The following values of defect formation energy and gap between filled and empty levels were obtained by calculation for 13 point defects in crystals that contain zirconium. All calculations used PBEsol as implemented in VASP 6.6.1.

| crystal | crystal structure | defect | defect formation energy (eV) | gap between filled and empty levels (eV) |
|---|---|---|---|---|
| ZrBeSi | Cmcm | Be-on-Si antisite, +0.75% biaxial strain in the (10-10) plane, cell of 24 atoms | 1.6 | 0.00 |
| ZrHf3O8 | I-42m | Zr-on-Hf antisite (site 1 of 2), cell of 24 atoms | 0.3 | 4.30 |
| Sr2ZrHfO6 | C2/m | Li interstitial, cell of 31 atoms | 2.2 | 0.00 |
| ZrO2 | Pca2_1 | O vacancy (4-fold site), cell of 23 atoms | 6.0 | 1.05 |
| Zr2HfGeO8 | Pm | O vacancy (site 4 of 8), cell of 23 atoms | 3.7 | 3.47 |
| ZrHfTi2O8 | Pm | O vacancy (site 3 of 8), cell of 23 atoms | 6.0 | 0.36 |
| ZrWN2 | P-6 | Zr vacancy (6-fold site), cell of 35 atoms | 4.4 | 0.00 |
| Ba3ZrSn2O9 | P4/mmm | Li interstitial, cell of 31 atoms | 0.9 | 0.00 |
| ZrTi2Pb3O9 | Cmm2 | Zr-on-Ti antisite, cell of 30 atoms | -0.5 | 2.21 |
| Ba2ZrSnO6 | Fm-3m | O vacancy, cell of 39 atoms | 4.7 | 2.49 |
| ZrHfSe4 | – | Zr-on-Hf antisite, sheet, cell of 36 atoms | 0.0 | 0.31 |
| Zr2Sn2Se3S5 | Cm | Se-on-Sn antisite (next to 5 S and 1 Se), cell of 24 atoms | 1.7 | 0.00 |
| ZrHfO4 | Pc | Cu interstitial, cell of 25 atoms | 4.2 | 0.00 |

The mean gap between filled and empty levels is 1.54 eV among the 9 crystals that contain oxygen and 0.08 eV among the remainder. The defect formation energy does not follow the gap between filled and empty levels in any evident way here.

All defects are taken as neutral. Their energies are given for exchange of atoms with the pure elements.